Maximum shift of a host atom and defect formation energy of point defects in crystals that contain hafnium

The table that follows gathers 8 point defects in crystals that contain hafnium together with their maximum shift of a host atom and defect formation energy. The values are not measured but calculated, with PET-MAD-S 1.6 as implemented in UPET.

| crystal | crystal structure | defect | max. shift of a host atom (Å) | defect formation energy (eV) |
|---|---|---|---|---|
| Zr2HfTiN4 | R3m | Ti vacancy, cell of 31 atoms | 0.099 | 2.9 |
| Zr2Hf2C3 | R3m | C vacancy (site 3 of 3), cell of 27 atoms | 0.201 | 1.9 |
| Hf3Si3P8 | Imm2 | P interstitial, cell of 29 atoms | 0.249 | 1.4 |
| Hf8N5 | P-4m2 | N vacancy (site 1 of 4), cell of 25 atoms | 0.037 | 4.0 |
| ZrHfTi2Si8 | Amm2 | Si vacancy (site 6 of 6), cell of 35 atoms | 0.104 | 1.6 |
| HfTi7N4 | Amm2 | N vacancy (site 1 of 3), cell of 23 atoms | 0.032 | 4.8 |
| HfTi2NbSi8 | Pm | Si vacancy (site 1 of 8), cell of 23 atoms | 0.301 | 0.6 |
| HfTi | Cm | Hf vacancy (site 3 of 3), cell of 35 atoms | 0.149 | 2.1 |

On the whole, crystals with a higher defect formation energy have a smaller maximum shift of a host atom, although there are exceptions. Consider the C vacancy in Zr2Hf2C3 and the Si vacancy in ZrHfTi2Si8. The defect formation energy is 1.9 eV for the C vacancy in Zr2Hf2C3 and 1.6 eV for the Si vacancy in ZrHfTi2Si8, so the C vacancy in Zr2Hf2C3 has the higher defect formation energy. Its maximum shift of a host atom, however, is larger: 0.201 Å, as against 0.104 Å. Averaged over the 3 crystals that contain nitrogen, the maximum shift of a host atom is 0.056 Å. For the remaining crystals the mean is 0.201 Å.

Each defect is taken as neutral, and atoms are exchanged with the pure elements when computing its energy.